Values of maximum shift of a host atom and outward shift of the neighbours in point defects in crystals that contain lithium

The table covers 13 point defects in crystals that contain lithium. Their maximum shift of a host atom and outward shift of the neighbours were obtained from calculations with PBE in the unnamed code.

```
crystal      crystal structure                                               defect  max. shift of a host atom (Å)  mean outward shift of neighbours (Å)
Li6WSiS8                 P-42m            S vacancy (4-fold site), cell of 31 atoms                            0.6                                 0.513
LiZr4CuS8                F-43m  S vacancy (next to 1 Cu and 3 Zr), cell of 27 atoms                            0.6                                 0.458
Li2Zn2GaSb                  Pm    Sb-on-Zn antisite (site 5 of 6), cell of 36 atoms                            0.5                                 0.228
Li4CuAgBi2                 R3m                  Ag-on-Cu antisite, cell of 32 atoms                            0.1                                 0.077
BaLi2GeS4                I-42m                          S vacancy, cell of 31 atoms                            0.4                                 0.073
LiCo2O4                   P2/m            O vacancy (5-fold site), cell of 27 atoms                            0.4                                 0.070
Li2ZnSeO                P4/mmm                          O vacancy, cell of 39 atoms                            0.1                                 0.047
LiF                  rock salt                          F vacancy, cell of 31 atoms                            0.0                                 0.039
Ba3LiRu2O9            P6_3/mmc            O vacancy (6-fold site), cell of 29 atoms                            0.3                                 0.037
Li2In2Ag                   R3m                  Li-on-Ag antisite, cell of 35 atoms                            0.2                                 0.017
LiNbO3                     R3c                  Nb-on-Li antisite, cell of 40 atoms                            0.2                                -0.001
LiAg                      P3m1           Ag vacancy (site 2 of 2), cell of 35 atoms                            0.1                                -0.034
Na4Li2MnCl8             I4/mmm                  Li-on-Na antisite, cell of 30 atoms                            0.1                                -0.106
```

The outward shift of the neighbours ranges from -0.106 Å for the Li-on-Na antisite in Na4Li2MnCl8 to 0.513 Å for the S vacancy in Li6WSiS8. The maximum shift of a host atom follows the outward shift of the neighbours in most cases: a larger outward shift of the neighbours, a larger maximum shift of a host atom. The Ag-on-Cu antisite in Li4CuAgBi2 and the O vacancy in Ba3LiRu2O9 do not follow this: the Ag-on-Cu antisite in Li4CuAgBi2 has the larger outward shift of the neighbours (0.077 Å against 0.037 Å), but its maximum shift of a host atom is smaller (0.1 Å against 0.3 Å). The mean outward shift of the neighbours is 0.348 Å for the 3 crystals that contain sulfur and 0.037 Å for all others.